The table holds calculated density, mean nearest-neighbour distance, band gap and effective electron mass of 10 crystals that contain oxygen. Method: PBE. Program: VASP 6.6.1. The volumes here come from PBE. They are usually slightly larger than measured, and the densities slightly lower.

| crystal | density (g/cm³) | mean nearest-neighbour distance (Å) | band gap (eV) | electron mass (mₑ) |
|---|---|---|---|---|
| SnSiO4 (P-6m2) | 2.558 | 1.70 | 2.6 | 0.530 |
| YAlSi2O7 (C2/m) | 3.809 | 1.71 | 4.5 | 0.498 |
| Sc2HfGeO7 (Cm) | 4.935 | 1.89 | 4.3 | 1.638 |
| YAlO3 (P6_3/mmc) | 4.536 | 1.95 | 3.6 | 0.396 |
| GeSn3O8 (Cmmm) | 6.491 | 2.00 | 0.6 | 0.161 |
| Sc3GaO6 (R3) | 4.343 | 2.03 | 4.2 | 1.711 |
| Hf3GeO8 (Pmmm) | 8.451 | 2.03 | 1.5 | 0.340 |
| NaLaZr2O6 (Pmm2) | 5.088 | 2.14 | 3.5 | 0.999 |
| HfSnO3 (cubic perovskite) | 8.108 | 2.24 | 1.8 | 0.253 |
| LuY2Bi3O9 (P31m) | 8.485 | 2.31 | 2.2 | 0.464 |

Crystals with a larger band gap mostly have a larger effective electron mass as well. YAlSi2O7 does not follow this. Its band gap is larger than that of Sc3GaO6, 4.5 eV against 4.2 eV. Yet its effective electron mass is smaller: 0.498 mₑ against 1.711 mₑ. 3 crystals contain tin. Their mean band gap is 1.7 eV. For the others it is 3.4 eV.